# Crystals of space group P-43m that contain phosphorus: calculated band gap and elastic constant C11

This screening covered 10 crystals of space group P-43m that contain phosphorus. Their band gap and elastic constant C11 were computed with PBE in Quantum ESPRESSO and are collected in the table.

| crystal | band gap (eV) | C11 (GPa) |
|---|---|---|
| GaB3P4 | 0.4 | 250.8 |
| In3BP4 | 0.5 | 110.7 |
| GaIn3P4 | 0.6 | 95.1 |
| B4P3N | 0.6 | 388.2 |
| Al3BP4 | 1.0 | 152.3 |
| Al4AsP3 | 1.3 | 118.7 |
| Sc3BePS4 | 1.3 | 107.4 |
| Al4As3P | 1.4 | 109.2 |
| Al3GaP4 | 1.7 | 125.2 |
| B4PN3 | 1.7 | 565.2 |

The highest elastic constant C11 in the table, 565.2 GPa, is found for B4PN3. At the other end, GaIn3P4 has the lowest elastic constant C11, 95.1 GPa. Knowing the band gap of a crystal in this set tells us little about its elastic constant C11. Averaged over the 5 crystals that contain boron, the elastic constant C11 is 293.4 GPa. For the remaining crystals the mean is 111.1 GPa.